Mean nearest-neighbour distance, density and formation energy in a set of crystals of three elements

The table below lists the mean nearest-neighbour distance, density and formation energy of 8 crystals of three elements, as calculated with PBE in VASP 6.6.1. The mean atomic mass is not a result of the calculations but follows directly from the chemical formula.

\begin{tabular}{lrrrr}
\hline
crystal & mean nearest-neighbour distance (Å) & density (g/cm³) & formation energy (eV/atom) & mean atomic mass (u) \\
\hline
Hf2MoN3 (P-3m1) & 2.22 & 12.25 & -1.212 & 82.49 \\
LaRu4Sb12 (Im-3) & 2.69 & 8.05 & -0.348 & 117.90 \\
Nb2As3P (C2/m) & 2.59 & 6.84 & -0.570 & 73.59 \\
BaNi2As2 (C2/m) & 2.57 & 6.55 & -0.658 & 80.91 \\
LaY3O6 (Pm) & 2.28 & 5.75 & -3.504 & 50.16 \\
Al2GaAs3 (P-3m1) & 2.66 & 5.07 & -0.147 & 58.08 \\
Sc2GaN3 (P6\_3/mmc) & 2.10 & 4.33 & -1.221 & 33.61 \\
BaSrAl8 (Cmmm) & 2.84 & 3.17 & -0.234 & 44.08 \\
\hline
\end{tabular}

As a rule, those crystals whose mean nearest-neighbour distance is larger also have a formation energy that is higher. An exception is LaRu4Sb12 compared with Al2GaAs3. Its mean nearest-neighbour distance is larger: 2.69 Å versus 2.66 Å. Its formation energy is lower: −0.348 eV/atom versus −0.147 eV/atom. The formation energy is highest for Al2GaAs3, with −0.147 eV/atom, and lowest for LaY3O6, with −3.504 eV/atom.